The table lists the maximum zone-centre phonon frequency without LO shift and band gap of 7 crystals of space group Cmm2, all calculated with PBEsol in VASP.

```json
[
  {"crystal": "TaWMo2Si8", "max. phonon at Γ, no LO shift (cm⁻¹)": 418.28, "band gap (eV)": 0.0},
  {"crystal": "TiSiSn2O8", "max. phonon at Γ, no LO shift (cm⁻¹)": 794.23, "band gap (eV)": 1.9},
  {"crystal": "HfGe2SnO8", "max. phonon at Γ, no LO shift (cm⁻¹)": 803.88, "band gap (eV)": 1.8},
  {"crystal": "Si2GeSnO8", "max. phonon at Γ, no LO shift (cm⁻¹)": 864.58, "band gap (eV)": 2.4},
  {"crystal": "Nb2MoO8", "max. phonon at Γ, no LO shift (cm⁻¹)": 938.58, "band gap (eV)": 1.3},
  {"crystal": "Ta2MoO8", "max. phonon at Γ, no LO shift (cm⁻¹)": 954.49, "band gap (eV)": 1.3},
  {"crystal": "V2MoO8", "max. phonon at Γ, no LO shift (cm⁻¹)": 969.41, "band gap (eV)": 0.7}
]
```

The calculated maximum zone-centre phonon frequency without LO shift was highest for V2MoO8 (969.41 cm⁻¹) and lowest for TaWMo2Si8 (418.28 cm⁻¹). Sorting the crystals by maximum zone-centre phonon frequency without LO shift did not bring the band gaps into any clear order. The maximum zone-centre phonon frequency without LO shift showed no steady trend down the group in the series V2MoO8 969.41 cm⁻¹, Nb2MoO8 938.58 cm⁻¹, Ta2MoO8 954.49 cm⁻¹.